Below are the distance to the site's neighbours and change in volume per atom of 8 point defects in crystals that contain zinc. All values were calculated with PBEsol, using VASP.

```
crystal	crystal structure	defect	mean distance to neighbours (Å)	change in volume (%)
Mg2ZnCdO4	C2/m	25% N	2.1948	2.02
ZnAl6Pd	Pmmm	16.7% Au	2.7703	0.46
Zn3CdS4	P-43m	Bi-doped, cell of 32 atoms	2.7130	2.69
Zn4Se3S	Cm	8.33% As	2.3931	-0.11
ZnCdSeS	Pmm2	Ag-doped, cell of 32 atoms	2.5192	-0.86
Zn3Te2S	P3m1	25% Bi	2.7140	0.77
ZnTe	I-4m2	12.5% Li, +1.5% biaxial strain in the (001) plane	2.6327	-0.39
ZnSiO3	Ibam	12.5% In	2.0147	1.26
```

In this table, the distance to the site's neighbours and the change in volume per atom show no clear relation. The distance to the site's neighbours is almost equal for Bi-doped Zn3CdS4 and Zn3Te2S with 25% Bi, at 2.7130 Å and 2.7140 Å. Their change in volume per atom differs clearly: 2.69 % against 0.77 %.